### Crystals of two elements and their mean nearest-neighbour distance and density

The table below lists the mean nearest-neighbour distance and density of 11 crystals of two elements, as calculated with PET-OMAD-S in UPET. The mean atomic mass follows from the formula and is therefore not a calculated result.

```
crystal  structure  mean atomic mass (u)  mean nearest-neighbour distance (Å)  density (g/cm³)
TiSb      P6_3/mmc                  84.8                                 2.70             5.47
TaAu        P4/mmm                 189.0                                 2.85            18.60
TiO2        P6_222                  26.6                                 1.81             2.26
Nb3Al        Pm-3n                  76.4                                 2.65             7.45
LiBr      wurtzite                  43.4                                 2.51             2.94
AlSb      wurtzite                  74.4                                 2.66             4.24
ScCu2       I4/mmm                  57.3                                 2.64             6.56
Au2S         Pn-3m                 142.0                                 2.26             9.89
Ta2N3         Pnma                  80.8                                 2.12            13.68
Mo2O3         R-3c                  48.0                                 2.05             7.66
Li3Zn        Fm-3m                  21.5                                 2.74             2.26
```

A tendency can be seen in the table: a higher density mostly comes with a higher mean atomic mass. An exception is Mo2O3. Its density of 7.66 g/cm³ exceeds the 5.47 g/cm³ of TiSb, but its mean atomic mass, 48.0 u, is lower than that of TiSb, 84.8 u. TiSb has heavier atoms than Mo2O3, yet it is less dense. The reason is that each atom occupies more volume, at 25.76 Å³ against 10.40 Å³.